Here we look at 16 crystals of space group Cmcm. Their density, formation energy and mean nearest-neighbour distance were calculated with MACE-MPA-0+D3(BJ) in MACE 0.3.16 and are given in the table.

| crystal | density (g/cm³) | formation energy (eV/atom) | mean nearest-neighbour distance (Å) |
|---|---|---|---|
| SnPbO3 | 8.684 | -1.6388 | 2.176 |
| SiPbO3 | 8.265 | -2.0238 | 1.955 |
| MgHf2O5 | 7.186 | -3.5246 | 2.022 |
| CsAuO | 6.218 | -0.8383 | 2.348 |
| ZrTe5 | 6.162 | -0.4829 | 2.882 |
| BaSrZr2O6 | 5.702 | -3.4669 | 2.237 |
| LiTaO3 | 5.478 | -2.6963 | 1.920 |
| SrZrO3 | 5.325 | -3.4862 | 2.206 |
| MgGeO3 | 5.232 | -2.2589 | 1.941 |
| CsAgO | 4.819 | -0.8195 | 2.371 |
| SrLi2Nb2O7 | 4.606 | -2.8188 | 2.021 |
| AgH2ClO | 3.884 | -0.8957 | 1.506 |
| MgTi2O5 | 3.617 | -3.1871 | 1.895 |
| NaH2ClO | 1.804 | -1.5497 | 1.499 |
| LiH2ClO | 1.761 | -1.5648 | 1.437 |
| LiHO | 1.738 | -1.6727 | 1.306 |

On the whole, the mean nearest-neighbour distance goes up with the density: where the density is higher, the mean nearest-neighbour distance tends to be larger too. The tendency does not hold everywhere. Compare SiPbO3 and CsAgO: the density is 8.265 g/cm³ for SiPbO3 and 4.819 g/cm³ for CsAgO, while the mean nearest-neighbour distance is 1.955 Å for SiPbO3 and 2.371 Å for CsAgO, so the mean nearest-neighbour distance of SiPbO3 is smaller. SnPbO3 and ZrTe5 are another exception: SnPbO3 has the higher density (8.684 g/cm³ against 6.162 g/cm³), yet its mean nearest-neighbour distance is smaller, at 2.176 Å compared with 2.882 Å.